### Computed Fermi velocity, maximum zone-centre phonon frequency without LO shift, formation energy and density of states near the Fermi level for crystals of space group R-3m

The following table gives the Fermi velocity, maximum zone-centre phonon frequency without LO shift, formation energy and density of states near the Fermi level for 14 crystals of space group R-3m. Every entry is the result of an HSE06 calculation performed with the unnamed code.

\begin{tabular}{lrrrr}
\hline
crystal & mean Fermi velocity (×10⁵ m/s) & max. phonon at Γ, no LO shift (cm⁻¹) & formation energy (eV/atom) & DOS within 0.2 eV of the Fermi level (states/eV per atom) \\
\hline
YHfN2 & 10.34 & 567.94 & -1.86 & 0.18 \\
ScHfN2 & 9.84 & 599.70 & -2.00 & 0.19 \\
Hf2AlC & 7.54 & 615.29 & -0.76 & 0.20 \\
ScZrN2 & 9.16 & 593.44 & -2.00 & 0.21 \\
LaHfN2 & 8.52 & 576.03 & -1.64 & 0.22 \\
Hf2GaC & 7.39 & 610.14 & -0.84 & 0.23 \\
ScTiN2 & 7.19 & 646.83 & -1.97 & 0.25 \\
Ti2GaC & 5.85 & 669.26 & -0.87 & 0.25 \\
Hf2AlN & 6.28 & 545.84 & -1.06 & 0.29 \\
ScVN2 & 4.53 & 674.01 & -1.54 & 0.32 \\
V2GaC & 4.46 & 726.99 & -0.56 & 0.42 \\
PdRuO2 & 4.95 & 704.50 & -0.59 & 0.42 \\
Nb2AlN & 3.46 & 598.62 & -0.68 & 0.51 \\
V2AlC & 3.21 & 732.20 & -0.54 & 0.65 \\
\hline
\end{tabular}

- The maximum zone-centre phonon frequency without LO shift ranges from 545.84 cm⁻¹ for Hf2AlN to 732.20 cm⁻¹ for V2AlC.
- A higher maximum zone-centre phonon frequency without LO shift goes, in most cases, with a lower Fermi velocity.
- A counterexample: ScHfN2 (maximum zone-centre phonon frequency without LO shift 599.70 cm⁻¹, Fermi velocity 9.84 ×10⁵ m/s) and Hf2AlN (maximum zone-centre phonon frequency without LO shift 545.84 cm⁻¹, Fermi velocity 6.28 ×10⁵ m/s). The maximum zone-centre phonon frequency without LO shift of ScHfN2 is higher, yet its Fermi velocity is higher.
- ScTiN2 and Nb2AlN also run against the tendency: the maximum zone-centre phonon frequency without LO shift is 646.83 cm⁻¹ for ScTiN2 and 598.62 cm⁻¹ for Nb2AlN, yet the Fermi velocity is 7.19 ×10⁵ m/s for ScTiN2 and 3.46 ×10⁵ m/s for Nb2AlN, so the Fermi velocity of ScTiN2 is higher.
- Stepping down the group in ScHfN2 599.70 cm⁻¹, YHfN2 567.94 cm⁻¹, LaHfN2 576.03 cm⁻¹ does not change the maximum zone-centre phonon frequency without LO shift in a uniform direction.